Table of net spin moment per atom and surface energy: films with (100) faces

This table holds net spin moment per atom and surface energy of 18 films with (100) faces. Each value is a PBE result from VASP 6.6.1.

```
crystal          crystal structure    film  net moment per atom (μB)  surface energy (J/m²)
NbVO4(100)                   I-4m2   5.8 Å                     0.264                  0.667
VO2(100)                      C2/m   5.7 Å                     0.333                  0.330
Al2CoCuRu2(100)               Cmmm   6.2 Å                     0.345                  2.153
MnCoB2(100)                 Pmn2_1   7.6 Å                     0.516                  2.942
NiPd(100)                     C2/m  17.4 Å                     0.545                  1.498
Ni5Pt(100)                    Cmmm   7.2 Å                     0.636                  2.101
Mn2SiGe(100)                  P2_1  13.9 Å                     0.737                  1.463
MgCoO2(100)                 Pmn2_1   8.2 Å                     0.750                  0.976
KMnP(100)                   P4/nmm   9.5 Å                     0.751                  0.645
AlCo2Ni(100)                I4/mmm   5.3 Å                     0.807                  2.210
CoNiPd(100)                   I4mm   5.3 Å                     0.973                  1.869
MnO2(100)                   rutile   6.7 Å                     1.000                  0.916
Mn2AlAs(100)                  P2_1   9.4 Å                     1.096                  1.340
Co2Cu(100)                  I4/mmm   5.1 Å                     1.211                  1.995
GdScO3(100)                   Pnma  11.5 Å                     1.400                  1.109
CaMn2Pb2(100)               I4/mmm   9.0 Å                     1.478                  0.679
FeCoPd(100)                   I4mm   4.2 Å                     1.757                  1.818
Fe3Co2Pt(100)                 P2/m   6.3 Å                     2.123                  1.742
```

Sorting by surface energy does not bring out any clear order in net spin moment per atom. The net spin moment per atom ranges from 0.264 μB for NbVO4(100) to 2.123 μB for Fe3Co2Pt(100). With surface energy values of 0.667 J/m² and 0.679 J/m², NbVO4(100) and CaMn2Pb2(100) are almost alike. In net spin moment per atom they are not: 0.264 μB against 1.478 μB.